### Computed defect formation energy and maximum atomic spin moment of selected boron vacancies

Listed here are the defect formation energy and maximum atomic spin moment of 9 boron vacancies, as obtained from r2SCAN calculations run in the unnamed plane-wave code.

| crystal | crystal structure | defect | defect formation energy (eV) | max. spin moment of an atom (μB) |
|---|---|---|---|---|
| NaMgBO3 | C2/c | B vacancy, cell of 35 atoms | 10.56 | 0.88 |
| InBO3 | R-3c | B vacancy, cell of 39 atoms | 11.23 | 0.88 |
| GaBO3 | R-3c | B vacancy, cell of 39 atoms | 11.06 | 0.80 |
| RbBe2BO3F2 | R32 | B vacancy, cell of 35 atoms | 12.20 | 0.70 |
| BPO4 | I-4 | B vacancy, cell of 47 atoms | 11.92 | 0.46 |
| Al3BN4 | Cmc2_1 | B vacancy, cell of 31 atoms | 7.50 | 0.44 |
| Mg3BN3 | P4/mmm | B vacancy, cell of 55 atoms | 5.32 | 0.41 |
| BN | wurtzite | B vacancy, cell of 47 atoms | 7.95 | 0.39 |
| B4C | R-3m | B vacancy (next to 5 B and 1 C), cell of 59 atoms | 4.48 | 0.09 |

As a rule, the defect formation energy is higher where the maximum atomic spin moment is larger, though the rule is not strict. One exception is the B vacancy in NaMgBO3. Its maximum atomic spin moment is larger than that of the B vacancy in BPO4 (0.88 μB against 0.46 μB), and still its defect formation energy, at 10.56 eV, is lower than that of the B vacancy in BPO4, at 11.92 eV.